**Point defects in crystals that contain sulfur and their calculated gap between filled and empty levels and defect formation energy**

The following table holds calculated values. It gives the gap between filled and empty levels and defect formation energy for 19 point defects in crystals that contain sulfur. The calculations used PBEsol in VASP.

```
crystal,crystal structure,defect,gap between filled and empty levels (eV),defect formation energy (eV)
Hg2TeS,P6_3mc,"S vacancy, cell of 31 atoms",0.00,1.184
Hg2SeS,P3m1,"Hg vacancy (next to 1 S and 3 Se), cell of 35 atoms",0.00,1.919
Zn2SeS,R3m,"Zn vacancy (next to 3 S and 1 Se), cell of 27 atoms",0.00,3.583
Zn2CdHgS4,P3m1,"Zn vacancy (site 1 of 2), +2.4% biaxial strain in the (0001) plane, cell of 31 atoms",0.00,3.690
Ag5PS4Cl2,Amm2,"Ag vacancy (3-fold site), cell of 35 atoms",0.00,0.697
ZrSiS,Cmme,"Si-on-S antisite, +1.6% biaxial strain in the (110) plane, cell of 24 atoms",0.00,2.874
ZnGaPS,R3m,"P-on-S antisite, cell of 28 atoms",0.00,2.032
In2CuAgS4,P-4m2,"Ag vacancy, cell of 31 atoms",0.00,0.581
TeSO6,R-3,"S vacancy, cell of 31 atoms",0.00,10.655
LiYS2,R-3m,"Cu interstitial, cell of 29 atoms",0.00,1.286
Cd2SeS,P3m1,"Cd interstitial, cell of 37 atoms",0.02,1.780
Cd2HgS3,P3m1,"Hg-on-Cd antisite (site 2 of 2), cell of 24 atoms",0.22,0.902
PtSn3SeS7,R3m,"S vacancy (site 3 of 3), cell of 23 atoms",0.27,1.923
Bi2SO2,I4/mmm,"O vacancy, cell of 24 atoms",0.75,3.429
GeSeS,I2_12_12_1,"Ge-on-S antisite, cell of 36 atoms",1.16,1.326
Mo3Se2S4,–,"S-on-Se antisite (site 2 of 2), sheet, cell of 27 atoms",1.72,-0.395
Zn3P2S8,P-4n2,"S vacancy (3-fold site), cell of 25 atoms",1.78,1.933
GeS2,I-42d,"Ge vacancy, cell of 29 atoms",2.17,2.404
MgSO4,Cmcm,"S vacancy, cell of 35 atoms",3.85,9.168
```

The S vacancy in TeSO6 has the highest defect formation energy in the table, at 10.655 eV. The S-on-Se antisite in Mo3Se2S4 has the lowest, at -0.395 eV. Sorting these crystals by gap between filled and empty levels gives no clear pattern in the defect formation energy. Consider the 3 crystals that contain oxygen. Their defect formation energy has a mean of 7.751 eV. The other crystals have a mean defect formation energy of 1.732 eV.